For 14 single layers, the minimum direct gap and ionisation energy were calculated with PBEsol using VASP 6.6.1, and the results are collected in the following table. Prior to the calculations reported here, each structure was relaxed with PBE.

| crystal | minimum direct gap (eV) | ionisation energy (eV) |
|---|---|---|
| GeSnSe4 | 0.4 | 5.84 |
| GeBrN | 1.4 | 6.48 |
| TiBrN | 0.5 | 6.31 |
| ZrPtSe4 | 0.9 | 5.54 |
| HfPtSe4 | 0.9 | 5.55 |
| HfBrN | 2.0 | 6.18 |
| Mg2ZnCl6 | 4.7 | 7.95 |
| GaTe | 1.3 | 5.09 |
| GaCuBr4 | 0.5 | 5.23 |
| LiGaBr4 | 2.1 | 7.02 |
| ZrBrN | 1.7 | 6.49 |
| GaAgBr4 | 1.4 | 6.21 |
| Ca2ZnCl6 | 4.3 | 7.86 |
| BiSbTe2Se | 1.0 | 5.25 |

On the whole, a higher ionisation energy goes with a larger minimum direct gap in this table. Against this trend, GeSnSe4 has a higher ionisation energy than GaTe (5.84 eV and 5.09 eV), but a minimum direct gap that is smaller, 0.4 eV as opposed to 1.3 eV. A mean ionisation energy of 5.54 eV is found for the 4 crystals that contain selenium, compared with 6.48 eV for the others.